Listed here are 10 crystals of space group P3m1 together with their effective electron masses, which were obtained from LDA calculations in GPAW. Prior to computing the properties, each structure was relaxed with PBE. As for the mean atomic mass, it is fixed by the formula and does not depend on the calculations.

```
crystal    mean atomic mass (u)  electron mass (mₑ)
InAlN2                     42.5                0.12
ScInN2                     46.9                0.21
ScAlGa2N4                  33.4                0.24
MgZnO2                     30.4                0.24
Si5Ge                      35.5                0.27
Be3HgS4                    44.5                0.29
ZnGeO2                     42.5                0.36
Si4GeC5                    24.5                0.38
Si4SnC5                    29.1                0.42
Ti2Si3C5                   24.0                0.83
```

The smallest effective electron mass is found for InAlN2 (0.12 mₑ), the largest effective electron mass for Ti2Si3C5 (0.83 mₑ). In most cases, a larger effective electron mass goes together with a lower mean atomic mass. This does not hold for ZnGeO2 compared with MgZnO2. With a larger effective electron mass, 0.36 mₑ versus 0.24 mₑ, ZnGeO2 nonetheless has a higher mean atomic mass, 42.5 u versus 30.4 u.